For 17 crystals of space group P3m1 we collect here the formation energy, volume per atom and bulk modulus, obtained from calculations with PBE in GPAW. It should be kept in mind that the mean atomic mass follows from the formula alone and is not a computed result.

| crystal | formation energy (eV/atom) | volume per atom (Å³) | mean atomic mass (u) | bulk modulus (GPa) |
|---|---|---|---|---|
| Al2BSb2As | 0.037 | 23.97 | 63.87 | 63.58 |
| Zn2CdTe3 | -0.451 | 31.47 | 104.33 | 40.51 |
| Na3Li3As2 | -0.498 | 21.10 | 29.95 | 26.88 |
| Al2BiAs | -0.139 | 28.08 | 84.47 | 49.57 |
| Al2CS | -0.468 | 15.79 | 24.51 | 86.59 |
| Zn5CdSeS5 | -0.758 | 21.61 | 56.55 | 64.08 |
| Cd2HgTe2S | -0.394 | 32.65 | 118.78 | 39.26 |
| SiGe | 0.032 | 22.07 | 50.36 | 74.75 |
| Li3LaSeC | -0.578 | 16.08 | 41.79 | 51.41 |
| MgCdTe2 | -0.667 | 35.13 | 97.98 | 33.90 |
| ZrWC | -0.392 | 14.45 | 95.69 | 216.45 |
| MgSnN2 | -0.220 | 14.39 | 42.76 | 114.79 |
| Si2GeSn3 | 0.101 | 28.51 | 80.82 | 52.31 |
| Hg2SeS | -0.208 | 28.94 | 128.05 | 45.83 |
| Al3P2N | -0.577 | 17.25 | 26.15 | 97.51 |
| Zn4Te2SeS | -0.560 | 25.48 | 78.47 | 51.21 |
| ZnHgSe2 | -0.447 | 27.06 | 105.98 | 47.80 |

In this set, no crystal exceeds ZrWC in bulk modulus (216.45 GPa), and none falls below Na3Li3As2 (26.88 GPa). Crystals with a larger volume per atom mostly show a lower bulk modulus, even if a few do not follow this pattern. The tendency breaks down for Si2GeSn3 and Na3Li3As2: Si2GeSn3 has the larger volume per atom of the two (28.51 Å³ against 21.10 Å³), yet its bulk modulus (52.31 GPa) is higher than that of Na3Li3As2 (26.88 GPa).